### Table of densities for crystals of space group P6/mmm

The table lists the densities of 8 crystals of space group P6/mmm, calculated with PBE in VASP. The mean atomic mass given for each crystal follows from its formula alone.

| crystal | density (g/cm³) | mean atomic mass (u) |
|---|---|---|
| In2Te2O | 6.00 | 100.2 |
| Zr3MoGe | 5.31 | 88.5 |
| ScB2Sb3 | 5.97 | 72.0 |
| Al4B2Te3 | 2.43 | 56.9 |
| K3Zr2S | 2.89 | 55.3 |
| ZrRuSi4 | 5.66 | 50.8 |
| Na3Ti2O | 1.35 | 30.1 |
| Mg5ZrN2 | 2.57 | 30.1 |

Where the mean atomic mass is higher, the density is usually higher too, although the relation is not strict. The tendency does not hold for Al4B2Te3 and ZrRuSi4. Although Al4B2Te3 has a higher mean atomic mass (56.9 u, against 50.8 u for ZrRuSi4), its density of 2.43 g/cm³ is lower than the 5.66 g/cm³ of ZrRuSi4. More room per atom, 38.96 Å³ against 14.90 Å³, explains why Al4B2Te3 is less dense than ZrRuSi4 although its atoms are heavier. Density being mean atomic mass divided by volume per atom, the volume wins out here. The highest density here belongs to In2Te2O (6.00 g/cm³), and the lowest to Na3Ti2O (1.35 g/cm³).